## Calculated refractive index and effective electron mass of crystals that contain caesium

The table covers 12 crystals that contain caesium. Their refractive index and effective electron mass were obtained from calculations with PBEsol in VASP 6.6.1.

```
crystal                long-wavelength refractive index  electron mass (mₑ)
CsKGeF6 (P3m1)                                     1.45                0.63
CsRb3F4 (Pm-3m)                                    1.49                0.45
CsTlF2 (P4/mmm)                                    1.80                0.43
CsAlO2 (Fd-3m)                                     1.82                0.34
CsRbMg2I3Br3 (P-6m2)                               1.85                0.29
Cs2SnBr5Cl (I4mm)                                  1.87                0.37
CsCdBr3 (P6_3/mmc)                                 1.89                0.30
Cs2TeICl5 (I4mm)                                   1.93                0.54
Cs2TeI3Cl3 (Fmm2)                                  2.12                0.40
CsCu2I3 (Cmcm)                                     2.16                0.25
CsRbTl2Cl6 (F-43m)                                 2.32                0.25
Cs2AgBiI4Br2 (I4/mmm)                              2.59                0.22
```

Of all entries, the refractive index is highest for Cs2AgBiI4Br2, at 2.59, and lowest for CsKGeF6, at 1.45. Where the effective electron mass is larger, the refractive index is usually lower. The trend does not hold for Cs2TeICl5 compared with CsAlO2. With an effective electron mass of 0.54 mₑ against 0.34 mₑ, Cs2TeICl5 still has the higher refractive index, 1.93 against 1.82. Cs2TeI3Cl3 and CsRbMg2I3Br3 also depart from the trend. The effective electron mass of Cs2TeI3Cl3 is larger, 0.40 mₑ compared with 0.29 mₑ, but its refractive index of 2.12 is higher than the 1.85 of CsRbMg2I3Br3.